Below are the effective hole mass, effective electron mass and density of 12 crystals of four elements. All values were calculated with LDA using CP2K.

| crystal | structure | hole mass (mₑ) | electron mass (mₑ) | density (g/cm³) |
|---|---|---|---|---|
| Cd4Te2SeS | P-42m | 0.113 | 0.043 | 5.7 |
| MgCd3HgS5 | R3m | 0.225 | 0.083 | 5.0 |
| MgCu2SiSe4 | I-42m | 0.281 | 0.100 | 4.8 |
| AlGa2InS6 | R3 | 0.582 | 0.107 | 4.3 |
| Al2GaInSb4 | Pmm2 | 0.102 | 0.121 | 5.1 |
| MgGaInO4 | Imma | 1.306 | 0.257 | 5.6 |
| Al3Ga2InP6 | P31m | 0.299 | 0.298 | 3.5 |
| CdSiH2O4 | Pm | 1.208 | 0.348 | 5.4 |
| Y2ScInN4 | R-3m | 0.530 | 0.382 | 6.4 |
| Al2GaB3N6 | P31m | 0.873 | 0.695 | 4.1 |
| Sc2GaBN4 | Pm | 1.101 | 0.759 | 4.7 |
| Y3BiSe2O4 | Amm2 | 0.553 | 0.962 | 6.8 |

Of all entries, Y3BiSe2O4 has the highest density, at 6.8 g/cm³, and Al3Ga2InP6 the lowest, at 3.5 g/cm³. There is no clear link between effective electron mass and density among these crystals. Averaged over the 4 crystals that contain aluminium, the density is 4.2 g/cm³. For the rest it is 5.5 g/cm³. Some of these crystals exist only on paper, and calculations like these cannot show whether all of them can be made.